## The distance to the site's neighbours, maximum gap near the Fermi level and maximum atomic spin moment of point defects in crystals that contain oxygen

Calculated with PBEsol in VASP 6.6.1, the distance to the site's neighbours, maximum gap near the Fermi level and maximum atomic spin moment of 19 point defects in crystals that contain oxygen are set out below.

```
crystal,crystal structure,defect,mean distance to neighbours (Å),max. gap near the Fermi level (eV),max. spin moment of an atom (μB)
SrO,rock salt,"K-doped, cell of 32 atoms",2.6917,3.290,0.084
ZrHfO4,Pc,"Cu-doped, cell of 24 atoms",2.1339,3.338,0.377
Al2GaInO6,R3,16.7% N,2.0274,2.008,0.494
TiSiO4,F-43m,"V-doped, cell of 24 atoms",1.7469,2.893,0.708
ZrO2,rutile,"25% F, +1% biaxial strain in the (001) plane",2.2066,3.780,0.460
LuBO3,R-3c,16.7% Zn,1.8190,4.410,0.153
In2O3,R-3c,"Be-doped, cell of 30 atoms",2.3032,1.095,0.216
MgZnO2,Cm,11.1% Cu,1.9817,1.012,0.579
TiWO5,Cc,"Nb-doped, cell of 28 atoms",1.9904,2.006,0.189
SrCu2O2,I4_1/amd,12.5% Co,1.7845,0.511,1.742
MgTiO3,R-3,"Cu-doped, cell of 40 atoms",2.0876,2.071,0.598
LaYO3,P-3m1,16.7% N,2.2611,3.354,0.456
MgZn4O5,R3m,6.67% N,1.9948,0.825,0.420
GaInO3,R3c,"Cd-doped, cell of 40 atoms",2.2588,1.520,0.097
AlCuO2,R-3m,"Mg-doped, +0.8% biaxial strain in the (0001) plane, cell of 28 atoms",2.0303,2.093,0.123
ZrHf2TiO8,Pm,12.5% N,2.4160,1.746,0.348
SnSiO4,P2_1,"Ga-doped, cell of 24 atoms",2.0817,2.752,0.120
Na2NiO2,Immm,"14.3% Al, −0.5% biaxial strain in the (100) plane",1.8243,0.511,0.316
ZrTiPb2O6,P4mm,"Bi-doped, cell of 40 atoms",2.1447,0.685,0.179
```

K-doped SrO and Cu-doped ZrHfO4 have nearly the same maximum gap near the Fermi level (3.290 eV and 3.338 eV) but clearly different distances to the site's neighbours (2.6917 Å and 2.1339 Å). Within this set of crystals, the distance to the site's neighbours cannot be read off from the maximum gap near the Fermi level.